Table: density of states near the Fermi level and maximum atomic spin moment of point defects in crystals that contain nickel

For 8 point defects in crystals that contain nickel, we calculated the density of states near the Fermi level and maximum atomic spin moment with r2SCAN, using the unnamed code. The results are collected in the following table. For the geometry, we used structures that had already been relaxed with PBEsol.

| crystal | crystal structure | defect | DOS within 0.4 eV of the Fermi level (states/eV per atom) | max. spin moment of an atom (μB) |
|---|---|---|---|---|
| MnFe3Ni12 | P4/mmm | far pair of Co dopants, cell of 16 atoms | 0.549 | 3.36 |
| Ni7Au | Fm-3m | Zn-doped, cell of 32 atoms | 1.129 | 0.88 |
| Ni | hcp | 4.17% Cu | 1.400 | 0.79 |
| FeNi | Fmmm | Ni vacancy (next to 7 Fe and 5 Ni), cell of 31 atoms | 0.709 | 3.00 |
| Ni7Pt | C2/m | 7.14% Pd | 1.109 | 0.89 |
| FeCoNi6 | P4/mmm | Ni vacancy (next to 2 Co, 2 Fe and 8 Ni), cell of 31 atoms | 0.792 | 3.16 |
| Ni5Pd2Pt | P4/mmm | 12.5% Fe | 1.046 | 3.22 |
| Fe3Ni4Pd3Pt2 | P2/m | 12.5% Cu | 0.627 | 3.41 |

Of all crystals here, Ni with 4.17% Cu comes out with the smallest maximum atomic spin moment, 0.79 μB. At the other end is Fe3Ni4Pd3Pt2 with 12.5% Cu, with 3.41 μB. Crystals with a higher density of states near the Fermi level mostly have a smaller maximum atomic spin moment. An exception: Ni5Pd2Pt with 12.5% Fe has a density of states near the Fermi level of 1.046 states/eV per atom and the Ni vacancy in FeNi one of 0.709 states/eV per atom, so the density of states near the Fermi level of Ni5Pd2Pt with 12.5% Fe is higher. Even so, the maximum atomic spin moment of Ni5Pd2Pt with 12.5% Fe (3.22 μB) is larger than that of the Ni vacancy in FeNi (3.00 μB). The 4 crystals that contain iron have a mean maximum atomic spin moment of 3.23 μB, while the others average 1.45 μB.